# Films that contain phosphorus: ionisation energy and band gap

This section reports the ionisation energy and band gap of 14 films that contain phosphorus. The values were computed at the PBE level using GPAW 26.7.0. Before these calculations, all structures were relaxed with PBEsol.

| crystal | crystal structure | film | ionisation energy (eV) | band gap (eV) |
|---|---|---|---|---|
| Al2PN(11-20) | P3m1 | 3.5 Å | 5.73 | 2.6 |
| Na3PS4(001) | I-43m | 17.3 Å | 5.72 | 2.4 |
| Al2InP3(11-20) | P3m1 | 4.0 Å | 5.72 | 2.2 |
| AlGaInP3(11-20) | P3m1 | 4.0 Å | 5.57 | 2.0 |
| AlP(10-10) | wurtzite | 16.7 Å | 5.69 | 1.8 |
| Al3GaP4(010) | Cm | 9.6 Å | 5.72 | 1.8 |
| GaInAsP(11-20) | R3m | 4.1 Å | 5.35 | 1.7 |
| Ga2InAs2P(100) | I-4m2 | 4.0 Å | 4.97 | 1.2 |
| GaP(110) | zinc blende | 13.5 Å | 5.27 | 1.0 |
| Ga2InP3(010) | Imm2 | 11.8 Å | 5.23 | 0.9 |
| InBP2(11-20) | P3m1 | 3.6 Å | 5.26 | 0.9 |
| Al6Sb3AsP2(010) | Cm | 18.6 Å | 4.58 | 0.4 |
| AlB3As2P2(010) | Cm | 8.5 Å | 5.14 | 0.4 |
| In2SbP(11-20) | R3m | 6.5 Å | 4.73 | 0.3 |

The band gap ranges from 0.3 eV for In2SbP(11-20) to 2.6 eV for Al2PN(11-20). Crystals with a larger band gap tend to have a higher ionisation energy as well. The tendency does not hold for Ga2InAs2P(100) and InBP2(11-20). Of the two, Ga2InAs2P(100) has the larger band gap, at 1.2 eV compared with 0.9 eV. Its ionisation energy, however, is lower: 4.97 eV compared with 5.26 eV.